Computed mean nearest-neighbour distance and band gap for a set of films that contain lithium

Here you find 6 films that contain lithium with their mean nearest-neighbour distance and band gap, each calculated with PBE+D4 in CP2K.

| crystal | crystal structure | film | mean nearest-neighbour distance (Å) | band gap (eV) |
|---|---|---|---|---|
| Li2Zn(11-20) | R3m | 5.7 Å | 2.6279 | 0.00 |
| Li2In2TeS3(11-20) | – | 8 Å, Te at the surface | 2.4888 | 1.76 |
| Li2In2SeS3(11-20) | – | 8 Å, Se at the surface | 2.4772 | 2.20 |
| LiInS2(11-20) | – | 8 Å, S at the surface | 2.4471 | 2.40 |
| Li4SeS(11-20) | R-3m | 8.3 Å | 2.4313 | 3.24 |
| Li2In2S3O(11-20) | – | 8 Å, O at the surface | 2.2102 | 2.28 |

- Of all entries, Li4SeS(11-20) shows the largest band gap (3.24 eV) and Li2Zn(11-20) the smallest (0.00 eV).
- The mean nearest-neighbour distance and the band gap mostly move in opposite directions: where the mean nearest-neighbour distance is larger, the band gap is usually smaller.
- LiInS2(11-20) does not fit this tendency: its mean nearest-neighbour distance is larger than that of Li2In2S3O(11-20) (2.4471 Å against 2.2102 Å), yet its band gap is larger, 2.40 eV against 2.28 eV.